# Calculated Young's modulus and lattice parameter a of crystals of space group P-42m

The table lists the calculated Young's modulus and lattice parameter a of 7 crystals of space group P-42m, obtained with MACE-MPA-0+D3(BJ) in MACE 0.3.16.

| crystal | Young's modulus (GPa) | a (Å) |
|---|---|---|
| ScAlB2N4 | 232 | 4.0433 |
| ScAlGa2N4 | 202 | 4.5936 |
| ScAlIn2N4 | 132 | 4.8056 |
| Ga4SbAsP2 | 98 | 5.6433 |
| Al4SbAsP2 | 98 | 5.6439 |
| In4SbAsP2 | 58 | 6.1220 |
| Al2GaInSb4 | 60 | 6.2434 |

ScAlB2N4 has the highest Young's modulus in the table, at 232 GPa, and In4SbAsP2 the lowest, at 58 GPa. Crystals with a larger lattice parameter a generally have a lower Young's modulus.

Al2GaInSb4 departs from this: its lattice parameter a is larger than that of In4SbAsP2 (6.2434 Å against 6.1220 Å), yet its Young's modulus is higher (60 GPa against 58 GPa). Averaged over the 4 crystals that contain antimony, the Young's modulus is 78 GPa, compared with 189 GPa for the rest.